Calculated lattice parameter a, Debye temperature and elastic constant C12 of crystals with the rock-salt structure

I ran PET-MAD-S 1.6 calculations in UPET for 13 crystals with the rock-salt structure, and the table gives the resulting lattice parameter a, Debye temperature and elastic constant C12.

```
crystal   a (Å)  elastic Debye temperature (K)  C12 (GPa)
ScC      4.6828                         642.32       82.1
InS      5.6369                         250.80       32.3
SnS      5.8279                         267.99       18.6
TiAs     5.1781                         445.95       32.5
GaTe     5.8613                         239.13       33.1
ZrN      4.5996                         615.71       75.1
SnC      4.7450                         513.61      100.6
ZnO      4.2633                         514.34      142.6
HfC      4.6415                         527.96       82.8
NbC      4.5002                         545.65       72.0
LaO      5.1495                         371.28       53.2
InTe     6.2356                         160.15       24.4
GaP      5.1111                         428.19       55.5
```

- Of the crystals listed, ScC has the highest Debye temperature, at 642.32 K, while InTe has the lowest, at 160.15 K.
- On the whole, the Debye temperature runs against the lattice parameter a: where the lattice parameter a is larger, the Debye temperature is usually lower.
- Compare ScC with ZnO. The lattice parameter a is 4.6828 Å for ScC and 4.2633 Å for ZnO, so it is larger for ScC, yet the Debye temperature of ScC, 642.32 K, is higher than the 514.34 K of ZnO.